# Calculated effective hole mass, effective electron mass and minimum direct gap for crystals of space group Cm

Here we have 10 crystals of space group Cm, and for each of them the effective hole mass, effective electron mass and minimum direct gap as calculated with PBEsol. The calculations were run in GPAW 26.7.0.

\begin{tabular}{lrrr}
\hline
crystal & hole mass (mₑ) & electron mass (mₑ) & minimum direct gap (eV) \\
\hline
Al3In2P4N & 0.4 & 0.16 & 0.710 \\
Al3In3As5P & 0.1 & 0.06 & 0.720 \\
CsK3Se6 & 1.4 & 0.54 & 0.935 \\
Zn2Al3InO8 & 1.9 & 0.29 & 2.155 \\
YAs3O8 & 2.0 & 1.70 & 1.869 \\
CdZnS2 & 0.3 & 0.14 & 1.378 \\
Hf2N2O & 1.3 & 1.23 & 2.036 \\
Zn3SnO4 & 1.6 & 0.61 & 1.473 \\
AlGaIn2Se6 & 0.7 & 0.15 & 0.839 \\
Cd4Te2SeS & 0.2 & 0.06 & 0.396 \\
\hline
\end{tabular}

On the whole, crystals with a larger effective electron mass also have a larger effective hole mass, though the pattern is not without exceptions. The tendency does not always hold. For Hf2N2O the effective electron mass is 1.23 mₑ, for Zn2Al3InO8 it is 0.29 mₑ. The effective hole mass of Hf2N2O is 1.3 mₑ, which is smaller than the 1.9 mₑ of Zn2Al3InO8. The mean effective electron mass is 0.96 mₑ for the 4 crystals that contain oxygen and 0.18 mₑ for all the others.